Crystals with the bcc structure: lattice parameter a and density

Below are the lattice parameter a and density of 10 crystals with the bcc structure. None of these numbers are measured. They come from RPBE calculations done in VASP 6.6.1.

| crystal | a (Å) | density (g/cm³) |
|---|---|---|
| Cs | 6.39 | 1.7 |
| Sc | 3.73 | 2.9 |
| C | 2.39 | 2.9 |
| As | 3.39 | 6.4 |
| Zr | 3.61 | 6.5 |
| Sb | 3.82 | 7.3 |
| Nb | 3.33 | 8.4 |
| Cu | 2.92 | 8.4 |
| Ni | 2.82 | 8.7 |
| Hg | 3.93 | 11.0 |

In this table there is no clear relation between the lattice parameter a and the density. At the top end of the lattice parameter a column sits Cs with 6.39 Å. At the bottom end sits C with 2.39 Å.